### Density and volume per atom of crystals that contain titanium from calculation

Below are 13 crystals that contain titanium. Their density and volume per atom come from MACE-MPA-0 calculations carried out in MACE.

| crystal | density (g/cm³) | volume per atom (Å³) |
|---|---|---|
| Ti3GeO8 (C222) | 4.1 | 11.57 |
| NaTi2O3 (P-3m1) | 4.4 | 10.50 |
| HfTiV2O8 (P2) | 5.1 | 12.33 |
| Ti3WO8 (C222) | 5.1 | 12.28 |
| Zr3Ti3C4 (P3m1) | 5.4 | 14.33 |
| Ba2SrZrTi2O9 (Cmmm) | 5.6 | 13.62 |
| Ti5Ge3 (P6_3/mcm) | 5.8 | 16.25 |
| PbTiO3 (I4/m) | 6.5 | 15.41 |
| Ti5Co11 (P4mm) | 7.6 | 12.08 |
| ZrTiPb2O6 (R3m) | 7.7 | 14.05 |
| Ti4HgPbC2 (P-6m2) | 8.4 | 15.36 |
| HfTiN (Pmn2_1) | 9.5 | 13.94 |
| TiTaWMo (Pmmn) | 12.8 | 16.48 |

The largest volume per atom belongs to TiTaWMo, at 16.48 Å³. The smallest belongs to NaTi2O3, at 10.50 Å³. Comparing any two crystals, the one with the higher density usually has the larger volume per atom too. The tendency does not hold for HfTiN and Ti5Ge3. Although HfTiN has the higher density, 9.5 g/cm³ compared with 5.8 g/cm³, its volume per atom of 13.94 Å³ is smaller than the 16.25 Å³ of Ti5Ge3. A second case of this kind involves Ti5Co11 and Zr3Ti3C4. Here Ti5Co11 has the higher density (7.6 g/cm³ versus 5.4 g/cm³), and still the volume per atom of Ti5Co11, 12.08 Å³, is smaller than that of Zr3Ti3C4, 14.33 Å³. Two quantities fix the density: the mean atomic mass and the volume per atom. Their ratio, with mass in u and volume in Å³, becomes g/cm³ after multiplication by 1.6605.